### Computed band gap and density of crystals of space group P-3m1 that contain selenium

The values of band gap and density below were calculated, not measured. They cover 17 crystals of space group P-3m1 that contain selenium and were obtained with r2SCAN+rVV10 in the unnamed plane-wave code.

| crystal | band gap (eV) | density (g/cm³) |
|---|---|---|
| NbSnSe2S2 | 0.00 | 5.33 |
| VSnSe4 | 0.00 | 5.73 |
| Hf3SnSe8 | 0.00 | 6.93 |
| TiNbSe2S2 | 0.00 | 4.89 |
| TaSnSe4 | 0.00 | 7.04 |
| Zn2PbSe2S | 0.00 | 7.06 |
| SnPb2Se3 | 0.17 | 7.55 |
| PtSnSe4 | 0.18 | 7.31 |
| Hf2TiSe6 | 0.22 | 6.70 |
| W2Te3Se | 0.55 | 9.43 |
| Zr3HfSe8 | 0.61 | 5.88 |
| ZrSnSe4 | 0.63 | 5.60 |
| HfSnSe4 | 0.72 | 6.57 |
| W2SeS3 | 0.94 | 8.02 |
| Hf2SeS3 | 1.04 | 6.36 |
| Mg2PbSe2S | 1.33 | 5.58 |
| Sn2SeS3 | 1.49 | 4.77 |

A similar density does not mean a similar band gap. ZrSnSe4 and Mg2PbSe2S have 5.60 g/cm³ and 5.58 g/cm³, but 0.63 eV and 1.33 eV. No clear pattern links the density to the band gap in this set.